**The net spin moment per atom and band gap of crystals of three elements**

The following table summarises calculated net spin moment per atom and band gap for 9 crystals of three elements, obtained with TASK in GPAW 26.7.0. Structural relaxation had been carried out with r2SCAN before the properties were calculated. The mean atomic mass listed in the table is obtained from the formula, not from the calculations.

```
crystal	structure	net moment per atom (μB)	mean atomic mass (u)	band gap (eV)
Cs2MnTe2	Ibam	1.00	115.2	2.87
K2ReBr6	Fm-3m	0.33	82.6	2.50
MnCdSe2	Cm	0.00	81.3	2.42
KFeSe2	C2/c	0.00	63.2	1.49
KCrS2	R-3m	0.75	38.8	1.68
Rb2MnF6	Fm-3m	0.33	37.8	3.38
Rb2VF6	Fm-3m	0.11	37.3	0.00
CaMnO2	P4/mmm	1.25	31.8	1.50
NiCO3	R-3c	0.00	23.7	2.68
```

Here the net spin moment per atom varies without any evident dependence on the band gap. Taking the 4 crystals that contain manganese as one group, their mean net spin moment per atom comes to 0.65 μB, against 0.24 μB for all other crystals in the table. For KFeSe2 and CaMnO2, the band gap takes almost the same value (1.49 eV and 1.50 eV), whereas the net spin moment per atom clearly does not (0.00 μB and 1.25 μB).